The table below gives the density of states near the Fermi level, Young's modulus and mean nearest-neighbour distance of 10 crystals that contain molybdenum, as calculated with HSE06 in the unnamed plane-wave code.

```
crystal,DOS within 0.2 eV of the Fermi level (states/eV per atom),Young's modulus (GPa),mean nearest-neighbour distance (Å)
Nb5WMo4 (P4/mmm),0.6,201.5,2.773
TaNb2Mo3 (P4/mmm),0.6,181.8,2.773
NbWMo2 (F-43m),0.4,309.1,2.750
NbMo3 (Fm-3m),0.4,301.1,2.742
NbRuMo2 (P4/mmm),0.8,265.9,2.715
VMo (CsCl type),0.5,124.7,2.634
NbMoSi4 (P4/mmm),0.2,411.3,2.615
Al2W3Mo3 (R32),0.4,371.0,2.542
Al2Ru3Mo3 (R32),0.4,266.9,2.479
TiMoN (Imma),0.5,275.6,2.028
```

Of all crystals listed, NbMoSi4 has the highest Young's modulus, at 411.3 GPa, and VMo the lowest, at 124.7 GPa. A tendency can be seen for the density of states near the Fermi level to be lower where the Young's modulus is higher. An exception is seen with NbRuMo2 and VMo: NbRuMo2 has the higher Young's modulus (265.9 GPa against 124.7 GPa), yet its density of states near the Fermi level (0.8 states/eV per atom) is higher than that of VMo (0.5 states/eV per atom). NbRuMo2 and Al2Ru3Mo3 have nearly the same Young's modulus (265.9 GPa and 266.9 GPa), but clearly different densities of states near the Fermi level: 0.8 states/eV per atom and 0.4 states/eV per atom.